Work function, mean nearest-neighbour distance and density of states near the Fermi level results for films that contain lead

Calculations with PBE in GPAW 26.7.0 were carried out for 10 films that contain lead. The table lists the resulting work function, mean nearest-neighbour distance and density of states near the Fermi level.

| crystal | crystal structure | film | work function (eV) | mean nearest-neighbour distance (Å) | DOS within 0.2 eV of the Fermi level (states/eV per atom) |
|---|---|---|---|---|---|
| Pd2PbAs2(100) | P4/nmm | 8.8 Å | 4.58 | 2.626 | 0.5 |
| GePb(0001) | – | 12 Å, Ge at the surface | 4.57 | 3.113 | 0.4 |
| Si2Ge3Pb(11-20) | P3m1 | 6.2 Å | 4.45 | 2.475 | 0.4 |
| Ge2Pb3(0001) | – | 15 Å, Ge at the surface | 4.42 | 3.148 | 0.6 |
| SiGe2Pb(11-20) | R3m | 6.3 Å | 4.20 | 2.487 | 0.3 |
| Sn2Pb3(0001) | – | 15 Å, Sn at the surface | 3.96 | 3.380 | 0.7 |
| CaTiBePb2(100) | P4/nmm | 6.7 Å | 3.77 | 2.727 | 0.6 |
| CdPb(0001) | – | 12 Å, Cd at the surface | 3.74 | 3.439 | 0.5 |
| Li5Al9Pb6(100) | – | 10 Å, Pb at the surface | 3.72 | 2.768 | 0.4 |
| LiBe2GePb(100) | P4/nmm | 7.9 Å | 3.70 | 2.397 | 0.2 |

Pd2PbAs2(100) came out with the largest work function, 4.58 eV. At the other end, LiBe2GePb(100) gave 3.70 eV. Across these crystals, the work function gave no useful indication of the density of states near the Fermi level. Li5Al9Pb6(100) (3.72 eV) and LiBe2GePb(100) (3.70 eV) were nearly equal in work function. The density of states near the Fermi level, however, was 0.4 states/eV per atom for Li5Al9Pb6(100) and 0.2 states/eV per atom for LiBe2GePb(100).